These are calculated values, not measured ones: work function, mean nearest-neighbour distance and density of states near the Fermi level for 11 films with (111) faces, computed with LDA using VASP 6.6.1.

| crystal | crystal structure | film | work function (eV) | mean nearest-neighbour distance (Å) | DOS within 0.2 eV of the Fermi level (states/eV per atom) |
|---|---|---|---|---|---|
| Cu2Au3(111) | – | 12 Å, Cu at the surface | 4.9 | 2.6357 | 0.307 |
| NiSi2(111) | fluorite | 12.4 Å | 4.7 | 2.3011 | 0.314 |
| Al2In4Au3(111) | – | 11 Å, Al at the surface | 4.5 | 2.7664 | 0.387 |
| CoSi2(111) | fluorite | 15.3 Å | 5.3 | 2.2771 | 0.458 |
| Al3Co(111) | – | 11 Å, Al at the surface | 4.4 | 2.5332 | 0.464 |
| PtSn2(111) | fluorite | 7.6 Å | 4.5 | 2.7514 | 0.500 |
| W(111) | bcc | 10.1 Å | 4.5 | 2.5657 | 0.586 |
| Al9Co5Sb6(111) | – | 11 Å, Sb at the surface | 3.9 | 2.5295 | 0.595 |
| LiLuMg6(111) | – | 10 Å, Li at the surface | 3.7 | 3.0531 | 0.690 |
| Ru(111) | fcc | 13.0 Å | 5.4 | 2.6029 | 1.215 |
| Ni(111) | fcc | 13.8 Å | 5.5 | 2.4106 | 1.742 |

In this table the density of states near the Fermi level and the mean nearest-neighbour distance show no clear relation. Of all entries, Ni(111) has the highest density of states near the Fermi level (1.742 states/eV per atom), while the density of states near the Fermi level of Cu2Au3(111) is lowest (0.307 states/eV per atom).